# Table of crystals of three elements with their computed minimum direct gaps

For 7 crystals of three elements we calculated the minimum direct gaps with HSE06+D3(BJ) in VASP 6.6.1, and the table collects the results. These calculations use structures that were relaxed with a different method, rev-vdW-DF2. Unlike the other columns, the mean atomic mass is fixed by the formula alone.

| crystal | structure | mean atomic mass (u) | minimum direct gap (eV) |
|---|---|---|---|
| GaInSe2 | Cm | 85.6 | 1.856 |
| Mo2SeS3 | P3m1 | 61.2 | 1.708 |
| GeBiTe3 | R-3 | 132.9 | 0.626 |
| AlGaO3 | R3m | 28.9 | 3.617 |
| GaInS2 | Cm | 62.2 | 2.628 |
| W2SeS3 | P3m1 | 90.5 | 1.859 |
| GeSbTe3 | R-3 | 115.4 | 0.346 |

If you scan the minimum direct gap column, the top value belongs to AlGaO3 with 3.617 eV and the bottom value to GeSbTe3 with 0.346 eV. If you sort by mean atomic mass, the minimum direct gap tends to drop as you go along. It is a tendency, not a strict rule. W2SeS3 and Mo2SeS3 go against the trend. W2SeS3 has the higher mean atomic mass of the two (90.5 u versus 61.2 u), but its minimum direct gap of 1.859 eV is larger than the 1.708 eV we get for Mo2SeS3.